# Crystals that contain potassium: calculated shear modulus and maximum zone-centre phonon frequency without LO shift

Calculations with MACE-MPA-0, run in MACE, gave the shear modulus and maximum zone-centre phonon frequency without LO shift of 11 crystals that contain potassium, which are listed in the table.

| crystal | shear modulus (GPa) | max. phonon at Γ, no LO shift (cm⁻¹) |
|---|---|---|
| RbKSb2O6 (P4/mmm) | 94.9 | 687 |
| KHf2BiO6 (Amm2) | 70.3 | 751 |
| KYMgN2 (P-4m2) | 20.7 | 460 |
| KLaCr2O6 (P4/mmm) | 69.9 | 429 |
| KBiO2 (R-3m) | 34.2 | 360 |
| K2Ca2AsP (P4mm) | 10.1 | 230 |
| KNi2Sb2P2 (Immm) | 15.4 | 313 |
| K3Ta2NbO9 (P4/mmm) | 108.8 | 793 |
| KZr2BiO6 (C2/m) | 30.8 | 736 |
| KLaHf2Se6 (P4/mmm) | 23.7 | 234 |
| K3I2Cl (P-3m1) | 6.8 | 161 |

- The highest maximum zone-centre phonon frequency without LO shift in the table was found for K3Ta2NbO9 (793 cm⁻¹), the lowest maximum zone-centre phonon frequency without LO shift for K3I2Cl (161 cm⁻¹).
- On the whole, the shear modulus was higher where the maximum zone-centre phonon frequency without LO shift was higher, although the tendency was not strict.
- The tendency did not hold for KYMgN2 and KBiO2. Although the maximum zone-centre phonon frequency without LO shift of KYMgN2 was higher (460 cm⁻¹, compared with 360 cm⁻¹), its shear modulus came out lower (20.7 GPa, compared with 34.2 GPa).
- We compared the 6 crystals that contain oxygen with the rest: their mean maximum zone-centre phonon frequency without LO shift was 626 cm⁻¹, compared with 280 cm⁻¹ for the others.